Computed band gaps of crystals of space group P3m1

Below are band gaps of 15 crystals of space group P3m1. They come from PBEsol calculations run in ABINIT 10.8.3. The crystal structures were relaxed beforehand with PBE. The mean atomic mass is not a result of the calculations. It follows from the formula.

| crystal | mean atomic mass (u) | band gap (eV) |
|---|---|---|
| Hg6TeSe2S3 | 132 | 0.000 |
| LaBiS3 | 89 | 1.552 |
| SiGe4Sn3 | 84 | 0.000 |
| Zn2TeSe | 84 | 0.383 |
| Cd2SeS | 84 | 0.539 |
| ZnCd2SeS2 | 72 | 0.480 |
| LaInS3 | 70 | 1.298 |
| Al3Sb2As | 67 | 0.290 |
| Al4B4Sb5As3 | 62 | 0.000 |
| Si6GePb | 56 | 0.000 |
| NbMoCN | 54 | 0.000 |
| YScO3 | 36 | 3.551 |
| Y3Al2BN6 | 35 | 1.631 |
| B2AsN | 28 | 0.000 |
| B3P2N | 18 | 0.402 |

No clear pattern links the mean atomic mass to the band gap in this set.